## Calculated elastic constant C44, Drude plasma energy and Young's modulus for crystals of space group P3m1

Here are 10 crystals of space group P3m1 with their elastic constant C44, Drude plasma energy and Young's modulus. The values were calculated with PBEsol, using the unnamed plane-wave code.

| crystal | C44 (GPa) | Drude plasma energy (eV) | Young's modulus (GPa) |
|---|---|---|---|
| Hf2TaC2N | 216.83 | 5.54 | 472 |
| TaVMoP3 | 202.26 | 3.39 | 335 |
| Zr2MoC2N | 195.08 | 3.44 | 420 |
| ZrNbCN | 125.10 | 3.64 | 404 |
| TaNbN | 121.14 | 5.97 | 339 |
| Al3CoRh | 67.33 | 5.15 | 187 |
| InAuPdGe | 50.40 | 6.70 | 37 |
| GaNiCu | 49.27 | 5.89 | 125 |
| Zr2Ta2CN | 41.87 | 2.85 | 177 |
| TiCuAg2 | 31.59 | 4.91 | 86 |

Knowing the Young's modulus of a crystal here tells you little about its Drude plasma energy. Keep in mind that calculations like these don't tell us whether all of these crystals can actually be made. Some of them exist only on paper.